### Computed density and volume per atom: crystals that contain niobium

This table holds calculated density and volume per atom of 9 crystals that contain niobium. Method: SCAN, program: VASP 6.6.1. Mean atomic masses come from the formulas, not from the calculations.

```
crystal	mean atomic mass (u)	density (g/cm³)	volume per atom (Å³)
TiNbW2C4 (Pmm2)	69.56	10.8	10.744
TaNbGe (P3m1)	115.50	10.7	17.846
TiTaNb2C2 (P3m1)	73.11	8.9	13.656
NbTe4 (P4/mcc)	120.66	6.7	29.749
LiNbO3 (R-3)	29.57	4.4	11.252
TaNbCN (P4/mmm)	74.97	11.4	10.956
NbW2 (cubic Laves)	153.53	14.9	17.139
NbVO4 (P-4m2)	34.64	5.8	9.961
TaNbO5 (Pmn2_1)	50.55	6.1	13.845
```

Where the density is higher, the mean atomic mass is usually higher too. Compare TiNbW2C4 and NbTe4: the density is higher for TiNbW2C4 (10.8 g/cm³, against 6.7 g/cm³), but the mean atomic mass is lower (69.56 u, against 120.66 u). The less dense crystal is NbTe4, despite its heavier atoms. Its volume per atom of 29.749 Å³, against 10.744 Å³ for TiNbW2C4, outweighs the extra mass. Density ranges from 4.4 g/cm³ for LiNbO3 to 14.9 g/cm³ for NbW2. Some of these crystals exist only on paper. Calculations like these do not tell whether all of them can be made.